The data set covers 11 point defects in crystals that contain zirconium. For each of them it gives the substitution energy, distance to the site's neighbours and density of states near the Fermi level, calculated with PBEsol using the unnamed plane-wave code.

| crystal | crystal structure | defect | substitution energy (eV) | mean distance to neighbours (Å) | DOS within 0.4 eV of the Fermi level (states/eV per atom) |
|---|---|---|---|---|---|
| Zr3HfC4 | Pm-3m | Ti-doped, cell of 32 atoms | 0.5 | 2.2668 | 0.2 |
| ZrTiSi4 | Amm2 | Al-doped, cell of 30 atoms | 0.1 | 2.7444 | 0.3 |
| Zr2Ta5C7 | C2/m | Hf-doped, cell of 28 atoms | -0.8 | 2.2830 | 0.3 |
| Zr5Al2C3 | R-3m | N-doped, cell of 30 atoms | -2.1 | 2.2646 | 0.3 |
| Zr2HfTiSi4 | Pm | Nb-doped, cell of 32 atoms | 0.2 | 2.7023 | 0.3 |
| ZrTiSi2Ge2 | C2 | Al-doped, cell of 36 atoms | 0.4 | 2.9446 | 0.4 |
| ZrTiSi2 | Pmc2_1 | In-doped, cell of 32 atoms | 2.2 | 2.7490 | 0.4 |
| ZrPd7As2 | I4/mmm | Nb-doped, cell of 50 atoms | 1.9 | 2.7767 | 0.5 |
| ZrHf2C2 | R-3m | Nb-doped, cell of 35 atoms | 0.3 | 2.3095 | 0.5 |
| ZrCo2Si2 | I4/mmm | W-doped, cell of 25 atoms | 3.2 | 2.9175 | 0.6 |
| ZrTiCoSi2 | I-4m2 | Hf-doped, cell of 25 atoms | 0.3 | 3.0653 | 0.9 |

At the top end of the distance to the site's neighbours range stands Hf-doped ZrTiCoSi2 with 3.0653 Å. The bottom end is N-doped Zr5Al2C3 with 2.2646 Å. Across the table, a higher density of states near the Fermi level is mostly found in crystals whose distance to the site's neighbours is larger. Against this tendency, Al-doped ZrTiSi4 has a larger distance to the site's neighbours than Nb-doped ZrHf2C2 (2.7444 Å against 2.3095 Å) but a lower density of states near the Fermi level (0.3 states/eV per atom against 0.5 states/eV per atom). The 4 crystals that contain carbon have a mean distance to the site's neighbours of 2.2810 Å. For the others, the mean is 2.8428 Å.

For the defects, which are all neutral, energies are given relative to the pure elements as the source and sink of atoms.